We calculated net spin moments per atom for 10 crystals that contain ruthenium with r2SCAN+rVV10, using VASP 6.6.1, and put the results in the table below. For the structures, we started from ones relaxed with PBEsol. The mean atomic mass follows directly from the chemical formula, so no calculation was needed for it.

| crystal | net moment per atom (μB) | mean atomic mass (u) |
|---|---|---|
| MnAlRu2 (Heusler) | 0.0 | 71 |
| Sr2RuSnO6 (P4/mmm) | 0.0 | 49 |
| RuWO5 (I4mm) | 0.2 | 52 |
| Na4IrRuO6 (C2) | 0.2 | 40 |
| SrRu2PbO6 (I-42m) | 0.4 | 59 |
| CoNi2Ru (R3m) | 0.7 | 69 |
| Co2Ir2Ru (I4/mmm) | 0.8 | 121 |
| Co3Ni2IrRu2 (Pmmm) | 1.1 | 86 |
| FeRu (Fd-3m) | 1.2 | 78 |
| GdRu2Ge2 (I4/mmm) | 1.4 | 101 |

- In most cases, a crystal with a larger net spin moment per atom also has a higher mean atomic mass.
- One exception is RuWO5 against MnAlRu2: RuWO5 has the larger net spin moment per atom (0.2 μB versus 0.0 μB), but its mean atomic mass is lower, 52 u versus 71 u.
- FeRu and Co2Ir2Ru don't follow it either: FeRu has the larger net spin moment per atom, 1.2 μB to 0.8 μB for Co2Ir2Ru, but a mean atomic mass of 78 u, which is lower than the 121 u of Co2Ir2Ru.
- The 4 crystals that contain oxygen have a mean net spin moment per atom of 0.2 μB, the rest 0.9 μB.